### Calculated values of product of resistivity and mean free path and density of states near the Fermi level for crystals of two elements

The following table contains calculated product of resistivity and mean free path and density of states near the Fermi level for 10 crystals of two elements. The calculations were done with SCAN in VASP 6.6.1.

```
crystal	structure	resistivity × mean free path (×10⁻¹⁶ Ω m²)	DOS within 0.2 eV of the Fermi level (states/eV per atom)
TaNb	CsCl type	4.0	1.371
AuIr	CsCl type	4.7	1.424
ReW	CsCl type	5.1	0.760
WMo	CsCl type	7.1	0.458
AlNi	CsCl type	7.2	0.401
NbC	rock salt	7.3	0.350
TiC	rock salt	23.1	0.129
HfC	rock salt	27.9	0.124
ZrC	rock salt	31.8	0.136
ScSb	rock salt	43.9	0.157
```

As a rule, though with some exceptions, I find a smaller product of resistivity and mean free path for crystals whose density of states near the Fermi level is higher. The tendency does not hold for ScSb and TiC. The density of states near the Fermi level of ScSb is higher (0.157 states/eV per atom, against 0.129 states/eV per atom for TiC). Its product of resistivity and mean free path is larger (43.9 ×10⁻¹⁶ Ω m², against 23.1 ×10⁻¹⁶ Ω m²). Replacing one element by the elements below it in the same group does not change the product of resistivity and mean free path in one direction, as the series TiC 23.1 ×10⁻¹⁶ Ω m², ZrC 31.8 ×10⁻¹⁶ Ω m², HfC 27.9 ×10⁻¹⁶ Ω m² shows.